Ionisation energy, electron affinity and band gap of films that contain oxygen

Below are the ionisation energy, electron affinity and band gap of 11 films that contain oxygen. They were calculated with SIESTA, using WC. These calculations started from structures that had already been relaxed with PBEsol.

| crystal | crystal structure | film | ionisation energy (eV) | electron affinity (eV) | band gap (eV) |
|---|---|---|---|---|---|
| TiGeO4(010) | Cmmm | 6.4 Å | 7.82 | 6.059 | 1.757 |
| Al2O3(0001) | R-3c | 6.5 Å | 7.23 | 1.959 | 5.268 |
| SrWO4(001) | I4_1/a | 5.9 Å | 6.74 | 2.256 | 4.484 |
| LiIO3(10-10) | P6_3 | 9.4 Å | 6.48 | 2.960 | 3.524 |
| MgZn2O3(100) | Cmc2_1 | 4.9 Å | 6.32 | 3.860 | 2.460 |
| HfTiO4(100) | C2/m | 5.1 Å | 5.69 | 3.058 | 2.636 |
| La2O3(0001) | P-3m1 | 6.0 Å | 5.47 | 1.333 | 4.136 |
| TiCrO4(100) | Pmn2_1 | 4.4 Å | 5.06 | 4.615 | 0.445 |
| AlCuO2(11-20) | P6_3/mmc | 7.1 Å | 4.89 | 3.278 | 1.613 |
| Ti2N2O(010) | Cmc2_1 | 9.0 Å | 4.49 | 2.334 | 2.156 |
| Y2O3(0001) | R-3c | 10.0 Å | 3.47 | 0.421 | 3.053 |

The calculated band gap was largest for Al2O3(0001) (5.268 eV) and smallest for TiCrO4(100) (0.445 eV). As a tendency, the electron affinity was smaller for crystals with a larger band gap. SrWO4(001) and Y2O3(0001) did not follow this tendency. SrWO4(001) had the larger band gap of the two (4.484 eV against 3.053 eV), but its electron affinity of 2.256 eV was larger than the 0.421 eV of Y2O3(0001). The 4 crystals that contain titanium had a mean band gap of 1.748 eV, the others one of 3.505 eV.